# Substitution energy, distance to the site's neighbours and density of states near the Fermi level in a set of point defects in crystals that contain phosphorus

Listed here are 15 point defects in crystals that contain phosphorus together with their substitution energy, distance to the site's neighbours and density of states near the Fermi level. The values come from PBEsol calculations run in VASP.

```
crystal,crystal structure,defect,substitution energy (eV),mean distance to neighbours (Å),DOS within 0.4 eV of the Fermi level (states/eV per atom)
Al2In4PN5,Cm,"Ga-doped, cell of 24 atoms",1.375,2.0173,0.06
Al2In2PN3,Pmm2,"Mg-doped, cell of 32 atoms",0.416,2.0975,0.10
Al4PN3,P3m1,"Te-doped, cell of 32 atoms",1.841,2.6162,0.12
Ga3SbAsP,P3m1,"Te-doped, cell of 24 atoms",0.192,2.6914,0.15
InB2As2P,P3m1,"C-doped, cell of 24 atoms",2.698,2.1388,0.18
AlIn2SbP2,P3m1,"Se-doped, cell of 24 atoms",0.194,2.6717,0.18
GaSbP6,R3m,"Zn-doped, +2% biaxial strain in the (0001) plane, cell of 32 atoms",0.195,2.7329,0.19
SnP,rock salt,"Zn-doped, cell of 32 atoms",0.348,2.6648,0.30
Au2PbP2,Cmcm,"Mg-doped, cell of 30 atoms",-0.091,2.5093,0.31
InPt5P,P4/mmm,"Ag-doped, cell of 28 atoms",1.635,2.8330,0.31
MgPd5P,P4/mmm,"Cd-doped, cell of 28 atoms",0.986,2.8122,0.33
TiMoP2,Imm2,"Cl-doped, cell of 36 atoms",1.861,2.4976,0.34
BaCu2AsP,I4mm,"Si-doped, cell of 25 atoms",0.436,2.3896,0.40
ZrNiP2,P4/nmm,"S-doped, cell of 32 atoms",0.107,2.6668,0.49
Ti2SbP,P6_3/mmc,"Ge-doped, cell of 32 atoms",0.434,2.6947,0.52
```

Among these crystals, C-doped InB2As2P has the highest substitution energy (2.698 eV) and Mg-doped Au2PbP2 the lowest (-0.091 eV). Knowing the distance to the site's neighbours of a crystal here says little about its substitution energy.